## Volume per atom and band gap for a set of crystals that contain oxygen

The volume per atom and band gap of 10 crystals that contain oxygen were obtained from PBEsol calculations run in VASP, and the results are tabulated here. The mean atomic mass was taken from the formula and was not calculated.

```
crystal,volume per atom (Å³),band gap (eV),mean atomic mass (u)
La2CoO4 (I4/mmm),12.8,0.00,57.25
CoNi4Cu3O8 (R-3m),10.1,0.00,38.27
In2FeO4 (spinel),12.8,0.00,49.93
SrMnO3 (I4/mcm),10.7,0.42,38.11
Li2SnO2 (P-3m1),11.4,0.76,32.92
Sn2Pb4Sb2O13 (Imm2),14.2,1.26,72.27
Y2O3 (P6/mmm),18.2,1.76,45.16
Li2Ga2S3O (Pc),17.2,2.91,33.19
Sr2Br2O (Cmmm),25.9,3.22,70.21
La2YScO6 (P2_1/c),14.0,4.18,50.77
```

The band gap tended to follow the volume per atom. Crystals whose volume per atom was larger generally showed a larger band gap. Y2O3 and La2YScO6 went against this. With a volume per atom of 18.2 Å³, Y2O3 exceeded La2YScO6, at 14.0 Å³, yet the band gap of Y2O3 was 1.76 eV and thus smaller than the 4.18 eV of La2YScO6. No crystal in the table had a volume per atom above that of Sr2Br2O, which was 25.9 Å³, or below that of CoNi4Cu3O8, which was 10.1 Å³. Sn2Pb4Sb2O13 and La2YScO6 had nearly the same volume per atom, 14.2 Å³ and 14.0 Å³, but clearly different band gaps, 1.26 eV and 4.18 eV. The band gaps from PBEsol were expected to be smaller than measured ones, as is usual for this method.